### Crystals with the rock-salt structure: computed volume per atom and density

We calculated volume per atom and density for 12 crystals with the rock-salt structure with TM in VASP 6.6.1, and the results are collected in the table below. Mean atomic mass is listed for reference only. It comes from the formula, not from the calculations.

| crystal | volume per atom (Å³) | mean atomic mass (u) | density (g/cm³) |
|---|---|---|---|
| HfN | 11.443 | 96.2 | 14.0 |
| InN | 12.638 | 64.4 | 8.5 |
| NbN | 10.671 | 53.5 | 8.3 |
| ZrN | 12.013 | 52.6 | 7.3 |
| SnSb | 27.715 | 120.2 | 7.2 |
| ZnTe | 22.563 | 96.5 | 7.1 |
| ZnO | 9.906 | 40.7 | 6.8 |
| ZnSe | 18.354 | 72.2 | 6.5 |
| SrO | 17.283 | 51.8 | 5.0 |
| MgTe | 25.585 | 76.0 | 4.9 |
| CaO | 13.929 | 28.0 | 3.3 |
| LiO | 8.004 | 11.5 | 2.4 |

In most cases a larger volume per atom goes along with a higher mean atomic mass. The trend breaks for SrO and HfN. With 17.283 Å³ against 11.443 Å³, the volume per atom of SrO is larger, while its mean atomic mass of 51.8 u is lower than the 96.2 u of HfN.

Taking the 4 crystals that contain nitrogen as one group, their mean volume per atom is 11.691 Å³, while the rest of the table averages 17.917 Å³. The volume per atom is largest for SnSb, at 27.715 Å³, and smallest for LiO, at 8.004 Å³.